The table lists the volume per atom and net spin moment per atom of 8 crystals of three elements, calculated with PBE+U in VASP.

| crystal | volume per atom (Å³) | net moment per atom (μB) |
|---|---|---|
| KCo3F10 (Pma2) | 12.56 | 0.0 |
| V2CoO4 (I4_1/amd) | 11.19 | 0.0 |
| LaCoO3 (P-1) | 12.01 | 0.0 |
| MnInO2 (Pna2_1) | 15.92 | 0.0 |
| LaV3O9 (P2_1/m) | 13.94 | 0.0 |
| MgV2F12 (I-42d) | 15.07 | 0.0 |
| GdFe4B (P6/mmm) | 13.17 | 0.1 |
| Gd2Mn17C3 (R-3m) | 12.12 | 0.8 |

The volume per atom ranges from 11.19 Å³ for V2CoO4 to 15.92 Å³ for MnInO2. The net spin moment per atom varies without clear dependence on the volume per atom in this table. For the 3 crystals that contain cobalt, the mean volume per atom is 11.92 Å³. For the remaining crystals it is 14.04 Å³. The volume per atom of LaCoO3 (12.01 Å³) is close to that of Gd2Mn17C3 (12.12 Å³), whereas the net spin moment per atom differs markedly, at 0.0 μB and 0.8 μB.